Calculated minimum optical phonon frequency and mean nearest-neighbour distance of crystals that contain carbon

This table gives calculated values of minimum optical phonon frequency and mean nearest-neighbour distance for 16 crystals that contain carbon. The calculations were done with MACE-MPA-0 in MACE. The mean atomic mass is included for comparison. It follows from the formula rather than from the calculations.

<table>
<tr><th>crystal</th><th>structure</th><th>min. optical phonon at Γ (cm⁻¹)</th><th>mean nearest-neighbour distance (Å)</th><th>mean atomic mass (u)</th></tr>
<tr><td>CdSiCO</td><td>P3m1</td><td>-251</td><td>1.909</td><td>42</td></tr>
<tr><td>CoNiC2</td><td>P4/mmm</td><td>-249</td><td>2.129</td><td>35</td></tr>
<tr><td>Hf3CO8</td><td>R3m</td><td>-180</td><td>1.693</td><td>56</td></tr>
<tr><td>CaCO3</td><td>R3m</td><td>-125</td><td>1.514</td><td>20</td></tr>
<tr><td>CaGeCO</td><td>P3m1</td><td>-53</td><td>2.045</td><td>35</td></tr>
<tr><td>NiGeC</td><td>half-Heusler</td><td>30</td><td>2.245</td><td>48</td></tr>
<tr><td>Ta3Si4Ge2C5</td><td>Cm</td><td>50</td><td>1.977</td><td>61</td></tr>
<tr><td>Sn3Pb2C5</td><td>C2</td><td>70</td><td>2.206</td><td>83</td></tr>
<tr><td>TaNbC2</td><td>Pmm2</td><td>85</td><td>2.274</td><td>74</td></tr>
<tr><td>Si3CO8</td><td>P1</td><td>96</td><td>1.531</td><td>19</td></tr>
<tr><td>TaNb2C3</td><td>P-3m1</td><td>100</td><td>2.236</td><td>67</td></tr>
<tr><td>Ta2NbCN2</td><td>Amm2</td><td>111</td><td>2.106</td><td>82</td></tr>
<tr><td>HfVSiC</td><td>R3m</td><td>130</td><td>2.252</td><td>67</td></tr>
<tr><td>Ti2W2C3N</td><td>Fmm2</td><td>138</td><td>2.163</td><td>64</td></tr>
<tr><td>HfTiNb2C4</td><td>C2/m</td><td>140</td><td>2.220</td><td>58</td></tr>
<tr><td>MnCO3</td><td>R-3c</td><td>141</td><td>1.489</td><td>23</td></tr>
</table>

Broadly speaking, where the mean atomic mass is higher, the mean nearest-neighbour distance is larger as well. Compared with NiGeC, Ta2NbCN2 has the higher mean atomic mass (82 u against 48 u), yet its mean nearest-neighbour distance of 2.106 Å is smaller than the 2.245 Å of NiGeC. The mean nearest-neighbour distance ranges from 1.489 Å for MnCO3 up to 2.274 Å for TaNbC2.

Look out for any negative numbers in this table. By convention, a negative phonon frequency represents an imaginary one, and that means the structure is not stable as it stands.